This section reports the Young's modulus and elastic constant C44 of 8 crystals of two elements. The values were computed at the PBE level using the unnamed code.

| crystal | Young's modulus (GPa) | C44 (GPa) |
|---|---|---|
| MnO2 (Fd-3m) | 167 | 85.9 |
| Si9C (I-4m2) | 163 | 79.7 |
| Ge3P4 (P6_3/m) | 48 | 15.5 |
| Nb3Bi (Pm-3n) | 173 | 51.9 |
| SiGe (zinc blende) | 134 | 67.5 |
| WC (P6_3mc) | 96 | 16.4 |
| Al5W (P6_322) | 239 | 107.2 |
| Ti3Ag (Cu3Au type) | 56 | 17.7 |

The elastic constant C44 ranges from 15.5 GPa for Ge3P4 to 107.2 GPa for Al5W. In general, the elastic constant C44 rises with the Young's modulus, though not in every case. Nb3Bi and Si9C run against this tendency. Nb3Bi has the higher Young's modulus (173 GPa against 163 GPa), yet its elastic constant C44 is lower (51.9 GPa against 79.7 GPa).